**Computed mean nearest-neighbour distance and surface energy for films with (001) faces that contain oxygen**

Below are 17 films with (001) faces that contain oxygen. For each one the table gives the mean nearest-neighbour distance and surface energy, as calculated with PET-OMAD-S in UPET 0.3.1.

```
crystal       crystal structure    film  mean nearest-neighbour distance (Å)  surface energy (J/m²)
Li2CO3(001)                C2/c  11.2 Å                                 1.48                  0.199
CaWO4(001)               I4_1/a   5.8 Å                                 1.87                  0.455
Ba2PbO4(001)             I4/mmm   6.6 Å                                 2.35                  0.607
ZnO(001)              rock salt  19.2 Å                                 2.12                  0.681
SnO2(001)                 Fd-3m   4.5 Å                                 2.05                  0.913
ZnWO4(001)                 P2/c   9.8 Å                                 1.84                  1.031
TiO2(001)              I4_1/amd   9.6 Å                                 1.93                  1.176
ZrO2(001)              I4_1/amd  10.7 Å                                 2.06                  1.209
SbO2(001)                  C2/c  11.7 Å                                 1.98                  1.256
MoO2(001)              P4_2/mnm   5.4 Å                                 1.90                  1.377
Mg2ZnO3(001)               C2/m   5.7 Å                                 1.98                  1.390
Ta2O5(001)                 C2/c   8.0 Å                                 1.85                  1.633
Al2O3(001)                 C2/m  16.4 Å                                 1.77                  1.676
HfO2(001)                  Pbca  10.1 Å                                 2.02                  1.716
WO2(001)               P4_2/mnm   6.8 Å                                 1.93                  1.794
GeO2(001)                rutile  11.6 Å                                 1.84                  2.121
ZrHfO4(001)                P2_1  15.6 Å                                 2.05                  2.260
```

The highest surface energy in the table belongs to ZrHfO4(001) (2.260 J/m²). The lowest surface energy belongs to Li2CO3(001) (0.199 J/m²). No clear pattern connects surface energy with mean nearest-neighbour distance across the table.